# Point defects in crystals that contain boron, calculated distance to the site's neighbours, density of states near the Fermi level and change in volume per atom

Each row gives distance to the site's neighbours, density of states near the Fermi level and change in volume per atom for one of 16 point defects in crystals that contain boron. The numbers were calculated with r2SCAN, using GPAW 26.7.0.

| crystal | crystal structure | defect | mean distance to neighbours (Å) | DOS within 0.4 eV of the Fermi level (states/eV per atom) | change in volume (%) |
|---|---|---|---|---|---|
| Ta3Nb3B4C2 | P-3m1 | Cl-doped, cell of 36 atoms | 2.58 | 0.26 | 3.35 |
| B2AsN | Pm | 16.7% Si | 2.53 | 0.14 | 31.30 |
| HfB2 | P6/mmm | 12.5% Mg | 2.51 | 0.12 | -0.31 |
| Al3B5As8 | Cm | 20% Si | 2.32 | 0.14 | 5.23 |
| ReB2 | P6_3/mmc | 25% Mo | 2.31 | 0.26 | 1.10 |
| Ni2B | I4/mcm | 25% Ga | 2.29 | 0.67 | 10.29 |
| YRu3B2 | P6/mmm | 25% P | 2.28 | 0.51 | 4.96 |
| InB3P4 | P-4m2 | 25% Se | 2.15 | 0.30 | 5.03 |
| LaAl2Ru2B | P4/mmm | 25% C | 2.04 | 0.36 | -0.75 |
| YSc3B8 | P6/mmm | S-doped, cell of 24 atoms | 1.97 | 0.26 | 1.85 |
| FeB4 | Pnnm | 12.5% C | 1.92 | 0.40 | -1.15 |
| TiCrB4 | P6/mmm | 25% C | 1.69 | 0.30 | -0.53 |
| YB6 | Pm-3m | 16.7% C | 1.64 | 0.23 | -3.35 |
| Ru2B3 | P6_3/mmc | 16.7% C | 1.64 | 0.45 | 0.83 |
| OsB2 | Pmmn | 25% C | 1.59 | 0.18 | -0.37 |
| LuB2C2 | P4/mbm | 25% N | 1.53 | 0.16 | -1.24 |

On the whole, the distance to the site's neighbours is larger in crystals whose change in volume per atom is larger. The tendency does not hold for InB3P4 with 25% Se compared with HfB2 with 12.5% Mg. InB3P4 with 25% Se has the larger change in volume per atom, 5.03 % against -0.31 %. Its distance to the site's neighbours of 2.15 Å is still smaller than the 2.51 Å of HfB2 with 12.5% Mg. Ni2B with 25% Ga and Cl-doped Ta3Nb3B4C2 are another exception. Ni2B with 25% Ga has the larger change in volume per atom, with 10.29 % against 3.35 %. Yet its distance to the site's neighbours is smaller, with 2.29 Å against 2.58 Å. Cl-doped Ta3Nb3B4C2 has the largest distance to the site's neighbours here (2.58 Å). LuB2C2 with 25% N has the smallest (1.53 Å).